Below you'll find band gaps of 15 crystals of space group I-42m, as calculated with PBE0 in VASP 6.6.1. All calculations start from structures already relaxed with r2SCAN. Keep in mind that the mean atomic mass is simply worked out from the formula.

```
crystal,band gap (eV),mean atomic mass (u)
Zr3HfO8,6.568,48.35
Zr2HfTiO8,5.873,44.73
CaZr2PbO6,5.356,52.57
ZrSn3O8,4.207,47.95
CaTi2PbO6,3.784,43.90
ZrAl2PbO6,3.755,44.84
TiAl2PbO6,2.483,40.50
GaInAg2S4,2.200,66.07
CdCu2SiSe4,2.154,72.93
GaInCu2S4,2.112,54.98
Cu2HgGeS4,1.766,66.07
CdAg2SiTe4,1.658,108.33
Cu2HgSiTe4,1.484,108.27
GaInAu2S4,1.108,88.34
ZnCu2GeTe4,0.988,96.94
```

By and large, the band gap is smaller for crystals whose mean atomic mass is higher. Compare Zr3HfO8 with TiAl2PbO6: Zr3HfO8 has the higher mean atomic mass, 48.35 u against 40.50 u, while its band gap of 6.568 eV is larger than the 2.483 eV of TiAl2PbO6. Averaged over the 5 crystals that contain zirconium, the band gap is 5.152 eV, compared with 1.974 eV for the rest.